### Computed values of ionisation energy, electron affinity and minimum direct gap in films that contain sulfur

VASP 6.6.1 was used with rVV10 to calculate ionisation energy, electron affinity and minimum direct gap. The calculations cover 6 films that contain sulfur. The table below gives the results. The crystal structures were relaxed beforehand with PBEsol.

| crystal | crystal structure | film | ionisation energy (eV) | electron affinity (eV) | minimum direct gap (eV) |
|---|---|---|---|---|---|
| BaPbS2(11-20) | R-3m | 8.7 Å | 4.1 | 2.22 | 2.05 |
| RbLaS2(11-20) | R-3m | 8.5 Å | 4.5 | 1.99 | 2.47 |
| CoSbS(100) | Pmn2_1 | 3.6 Å | 4.9 | 4.62 | 0.31 |
| In2CS(11-20) | P3m1 | 7.6 Å | 5.1 | 4.66 | 0.51 |
| MgS2(11-20) | R-3m | 9.8 Å | 5.1 | 4.00 | 1.29 |
| Zn3Hg2S5(11-20) | R3m | 7.8 Å | 6.0 | 4.51 | 1.44 |

As a rule, the electron affinity is smaller in crystals whose minimum direct gap is larger. Compare In2CS(11-20) with CoSbS(100). The minimum direct gap is 0.51 eV for In2CS(11-20) and 0.31 eV for CoSbS(100), so it is larger for In2CS(11-20). The electron affinity is 4.66 eV for In2CS(11-20) and 4.62 eV for CoSbS(100), which is larger for In2CS(11-20).